## Table of crystals of space group C2/m that contain gallium: formation energy and band gap

The table lists the formation energy and band gap of 17 crystals of space group C2/m that contain gallium. All values were calculated with PBE in SIESTA 5.4.2.

| crystal | formation energy (eV/atom) | band gap (eV) |
|---|---|---|
| ZrNb2Ga9 | −0.3535 | 0.00 |
| Hf4ZnGa6Ag | −0.3157 | 0.00 |
| TiGa6W | −0.1283 | 0.00 |
| Ga2Pd3Sb2 | −0.3714 | 0.00 |
| GaInTe3 | −0.1874 | 0.00 |
| GaInSe3 | −0.4530 | 0.00 |
| Ti4TaAlGa4 | −0.3994 | 0.00 |
| BaAl2Ga2 | −0.4006 | 0.00 |
| CaAl2Ga2 | −0.3009 | 0.00 |
| SrAl2Ga2 | −0.3681 | 0.00 |
| ZnGa4CdO8 | −1.5854 | 0.72 |
| Sc3Ga2N5 | −1.2890 | 1.15 |
| Li3GaIn2O6 | −1.8109 | 2.36 |
| K3GaO3 | −1.6616 | 2.59 |
| YGaO3 | −2.7276 | 2.70 |
| Al2Ga2GeO8 | −2.2439 | 2.70 |
| LuGaO3 | −2.6985 | 3.06 |

The band gap and the formation energy tend to move in opposite directions. A larger band gap is mostly found with a lower formation energy. Sc3Ga2N5 is an exception. Its band gap is larger than that of ZnGa4CdO8 (1.15 eV against 0.72 eV). Yet its formation energy, −1.2890 eV/atom, is higher than that of ZnGa4CdO8, −1.5854 eV/atom. Of all entries, the formation energy of TiGa6W is highest (−0.1283 eV/atom). That of YGaO3 is lowest (−2.7276 eV/atom). Consider CaAl2Ga2 −0.3009 eV/atom, SrAl2Ga2 −0.3681 eV/atom, BaAl2Ga2 −0.4006 eV/atom. One element is replaced by the next one down its group. The formation energy falls every time.